## Calculated density and volume per atom of crystals of four elements

The table lists the density and volume per atom of 12 crystals of four elements, calculated with PET-OMat-S in UPET 0.3.1. The mean atomic mass is independent of the calculations, being determined by the formula.

| crystal | mean atomic mass (u) | density (g/cm³) | volume per atom (Å³) |
|---|---|---|---|
| Ba2YInSe5 (Cmc2_1) | 97 | 5.2 | 31.073 |
| Hf2NbIrO8 (Cmm2) | 64 | 8.7 | 12.242 |
| Cr4AlCuS8 (F-43m) | 40 | 3.7 | 17.606 |
| InB3As2N2 (R3m) | 41 | 5.4 | 12.565 |
| Hf2TiGeO8 (P2) | 50 | 6.6 | 12.736 |
| Ga5SbAs2P2 (I-4m2) | 68 | 4.8 | 23.733 |
| Zn2Cd2SeS3 (Pmm2) | 66 | 4.6 | 23.884 |
| Si3Ge4Sn2C (Imm2) | 62 | 4.7 | 21.935 |
| Mg2NbBiN4 (I-4m2) | 51 | 6.8 | 12.369 |
| Zn6B2C3O3 (Pmm2) | 36 | 5.0 | 11.904 |
| LiCrSeS (Cm) | 42 | 4.1 | 17.179 |
| KNaInHg (P4/nmm) | 94 | 4.8 | 32.852 |

Ordered by volume per atom, the crystals fall roughly into the same order of mean atomic mass. Compared with Hf2NbIrO8, Cr4AlCuS8 has a larger volume per atom (17.606 Å³ against 12.242 Å³) but a lower mean atomic mass (40 u against 64 u), contrary to the trend. Of the crystals listed, 3 contain oxygen. Their volume per atom averages 12.294 Å³, that of the others 21.466 Å³.